### A table of work function and mean nearest-neighbour distance for sheets that contain selenium

In this example we computed the work function and mean nearest-neighbour distance of 9 sheets that contain selenium. Every calculation used LDA and was run in GPAW 26.7.0.

```
crystal,work function (eV),mean nearest-neighbour distance (Å)
TiWSe4,5.71,2.51
SnTeSe,5.48,2.77
ZrSnSe2S2,6.05,2.59
Zr2TiSe6,5.48,2.57
InBiSe3,6.00,2.74
Ti3Se5S,5.59,2.46
GeSeS,5.84,2.44
ReWSe4,4.43,2.49
Hf3TaSe5S3,5.32,2.53
```

The largest work function in the table belonged to ZrSnSe2S2, with 6.05 eV, and the smallest to ReWSe4, with 4.43 eV. We also compared the mean nearest-neighbour distance with the work function, but in this table the two showed no clear relation.